# Computed volume per atom and band gap of crystals of 5 elements

We calculated the volume per atom and band gap of 19 crystals of 5 elements with r2SCAN. The calculations were run in VASP 6.6.1, and the results are collected in the table below. Unlike the other columns, the mean atomic mass was not calculated but simply taken from the formula.

```
crystal	mean atomic mass (u)	volume per atom (Å³)	band gap (eV)
SrCaZrSnO6 (F-43m)	43.36	13.66	4.7
YTaNbInO8 (P2)	50.46	12.44	3.9
ZrHfTiGeO8 (P222)	43.18	10.32	3.3
BaZrHfSnO6 (I-4)	62.17	14.18	3.1
BaSr2Sn4PbO12 (I4/mmm)	59.33	13.66	2.0
BaNaHfBiO6 (P4_2/mmc)	64.38	14.25	1.9
Mg2ZnCdHg2Te6 (Pmm2)	116.10	33.67	1.1
CsRbSnI5Cl (Imm2)	111.89	43.56	0.6
CsRbPdIBr5 (Imm2)	94.58	34.82	0.5
CdAg2SnSe2S2 (Fmm2)	83.62	26.21	0.3
ZnCuAgSnSe4 (C2)	83.92	24.68	0.2
TaNbWMoN4 (Pmm2)	76.21	10.50	0.0
HfWSiGeO8 (P-1)	49.25	10.17	0.0
Ti4Ta2WMoSi8 (Amm2)	66.11	14.94	0.0
CdAg2SnTe2Se2 (Ama2)	107.50	31.25	0.0
MnCu4HgGe2Te8 (Amm2)	104.74	28.28	0.0
HfTi2VSi4Ge4 (C222)	60.67	15.03	0.0
GeSnSb2Te4Se (Cm)	113.80	32.36	0.0
AlGaIn2AsN3 (P3m1)	55.41	15.81	0.0
```

As a rule, crystals with a larger volume per atom also have a higher mean atomic mass, though the tendency is not strict. AlGaIn2AsN3 and TaNbWMoN4 show an exception. The volume per atom is larger for AlGaIn2AsN3 (15.81 Å³, against 10.50 Å³ for TaNbWMoN4), yet the mean atomic mass of AlGaIn2AsN3 is lower: 55.41 u against 76.21 u. The volume per atom ranges from 10.17 Å³ for HfWSiGeO8 to 43.56 Å³ for CsRbSnI5Cl.